For 10 crystals of space group Cm that contain tin, the formation energy, mean nearest-neighbour distance and density were obtained from PBEsol calculations in GPAW and are collected in the following table. The values of the mean atomic mass follow from the formula of each crystal and are not computed quantities. Whether all of these crystals can actually be prepared is not shown by calculations of this type, and some of them exist only as theoretical structures.

```
crystal      formation energy (eV/atom)  mean nearest-neighbour distance (Å)  mean atomic mass (u)  density (g/cm³)
Sn2Pb2SeS3                       -0.498                               2.9009                103.37              6.8
SiSn3Pb2                          0.188                               2.7073                133.10              6.6
Ni3CuSn2Bi                       -0.075                               2.5210                 98.00              9.7
Ge11Sn                            0.018                               2.4725                 76.47              5.3
Si2Ge9Sn                          0.048                               2.4447                 69.05              4.9
Si5Sn3                            0.112                               2.4416                 62.07              4.1
Si8GeSn2C                         0.322                               2.2740                 45.56              3.5
Si2GeSnPbC3                       0.622                               2.0606                 61.34              6.5
Ge5SnC6                           0.473                               1.9898                 46.16              6.1
GeSnC3                            1.014                               1.8126                 45.47              6.3
```

On the whole, crystals with a larger mean nearest-neighbour distance are found to have a lower formation energy. A deviation is observed for SiSn3Pb2 compared with Ge11Sn. Its mean nearest-neighbour distance is larger (2.7073 Å against 2.4725 Å), but its formation energy (0.188 eV/atom) is higher than that of Ge11Sn (0.018 eV/atom). Averaged over the 4 crystals that contain carbon, the formation energy is 0.608 eV/atom. For the rest of the table, the average is -0.034 eV/atom.